**Maximum atomic spin moment and mean nearest-neighbour distance of crystals of two elements**

For 13 crystals of two elements we calculated the maximum atomic spin moment and mean nearest-neighbour distance with vdW-DF-cx in VASP, and the results are gathered in the table below.

```
crystal,structure,max. spin moment of an atom (μB),mean nearest-neighbour distance (Å)
FePd,CsCl type,3.02,2.6021
FePd,R-3m,2.82,2.6463
MnAl2,fluorite,2.68,2.5365
FeNi,CsCl type,2.67,2.4339
FeCo,Cmmm,2.52,2.4150
MnCo,Cmmm,1.75,2.4041
FeMo,CsCl type,1.75,2.5740
MnB2,P6/mmm,1.73,1.8986
CoRu,Cmmm,1.53,2.5117
MnW,Cmmm,1.41,2.5495
TiAg,CsCl type,0.72,2.8022
TiCo,CsCl type,0.68,2.5476
TiCu,CsCl type,0.64,2.6400
```

The mean nearest-neighbour distance does not follow the maximum atomic spin moment in any recognisable pattern across this set.